### Table of density and mean nearest-neighbour distance for crystals that contain oxygen

Below you'll find 11 crystals that contain oxygen with their density and mean nearest-neighbour distance. These are calculated values. The method was PET-OMat-S+D3(BJ), run in UPET. The mean atomic mass is simply taken from the composition.

| crystal | structure | density (g/cm³) | mean nearest-neighbour distance (Å) | mean atomic mass (u) |
|---|---|---|---|---|
| SrV2P4O14 | P-1 | 3.409 | 1.6215 | 25.59 |
| YVO4 | I4_1/amd | 4.179 | 1.8282 | 33.97 |
| Al3Ga3WO12 | R3 | 5.986 | 1.9047 | 35.05 |
| Li2NbAsO6 | R3 | 4.471 | 1.9106 | 27.77 |
| ZnWO4 | P2/c | 7.650 | 1.9135 | 52.20 |
| Hf2SiSnO8 | P-1 | 7.796 | 1.9137 | 52.65 |
| BaTi2PbO6 | R3m | 6.932 | 2.0349 | 53.63 |
| HfO2 | Pca2_1 | 10.530 | 2.0628 | 70.16 |
| GaIn3O6 | R3 | 6.953 | 2.0646 | 51.02 |
| KLaSn2O6 | P4/mmm | 6.231 | 2.1969 | 51.14 |
| SrZrBr2O2 | P4mm | 5.081 | 2.4951 | 61.77 |

Crystals with a larger mean nearest-neighbour distance mostly have a higher mean atomic mass as well. It is a tendency, not a strict rule. GaIn3O6 and Hf2SiSnO8 go against this. GaIn3O6 has the larger mean nearest-neighbour distance, 2.0646 Å against 1.9137 Å. Yet its mean atomic mass is lower, 51.02 u against 52.65 u.